## Calculated values: formation energy, lattice parameter a and density of crystals of space group Cmme that contain tungsten

All values below are calculated results, not measurements: formation energy, lattice parameter a and density of 6 crystals of space group Cmme that contain tungsten, obtained with PET-OMat-S using UPET 0.3.1.

```
crystal  formation energy (eV/atom)  a (Å)  density (g/cm³)
WMo3                        -0.0012  3.168            12.32
TaW                         -0.0454  3.235            17.70
TiAlW4                      -0.0132  3.184            14.02
WMo                         -0.0028  3.174            14.53
WMoSi4                      -0.4099  4.558             7.96
AlW                          0.0748  3.207            11.00
```

Crystals with a higher formation energy tend to have a smaller lattice parameter a, though not without exceptions. The tendency breaks for AlW and WMo. Although the formation energy of AlW (0.0748 eV/atom) is higher than that of WMo (-0.0028 eV/atom), the lattice parameter a of AlW (3.207 Å) is larger than that of WMo (3.174 Å). The largest lattice parameter a in the table belongs to WMoSi4 (4.558 Å), the smallest to WMo3 (3.168 Å).